Each row of the table is one of 14 point defects in crystals that contain tin. The columns hold change in volume per atom and maximum gap near the Fermi level, and these were computed in the unnamed plane-wave code with PBEsol.

| crystal | crystal structure | defect | change in volume (%) | max. gap near the Fermi level (eV) |
|---|---|---|---|---|
| ZnSi2SnO7 | C2 | B-doped, cell of 33 atoms | -1.91 | 2.7 |
| GeSnO4 | Pc | Al-doped, cell of 24 atoms | 4.94 | 2.4 |
| SnSiO4 | I-4 | Ag-doped, cell of 30 atoms | -2.63 | 1.8 |
| ZnSnO3 | R-3 | 7.14% Ta | 0.51 | 1.5 |
| ZnCdSn2O6 | R3 | Ta-doped, cell of 40 atoms | 0.77 | 1.4 |
| SnO2 | Pbcn | 12.5% Mn | -3.21 | 1.2 |
| SnS2 | Fd-3m | I-doped, cell of 48 atoms | 1.05 | 0.9 |
| Si5SnC6 | Cm | Sb-doped, cell of 48 atoms | -0.22 | 0.9 |
| ZnSnP2 | I-42d | Se-doped, cell of 40 atoms | -0.04 | 0.8 |
| SnPb3O6 | R-3 | As-doped, cell of 40 atoms | -0.99 | 0.6 |
| CdAg2SnSe2S2 | Fmm2 | 12.5% Zn | -0.25 | 0.4 |
| CdSnP2 | I-42d | Ge-doped, cell of 40 atoms | -1.20 | 0.4 |
| Si3Ge5Sn2 | C2 | Sb-doped, cell of 30 atoms | 2.91 | 0.3 |
| ZnAg2SnS4 | Pmn2_1 | As-doped, cell of 32 atoms | 0.81 | 0.2 |

The change in volume per atom is largest for Al-doped GeSnO4 (4.94 %) and smallest for SnO2 with 12.5% Mn (-3.21 %). The maximum gap near the Fermi level does not follow the change in volume per atom in any obvious way. Neither one rises or falls with the other across the table.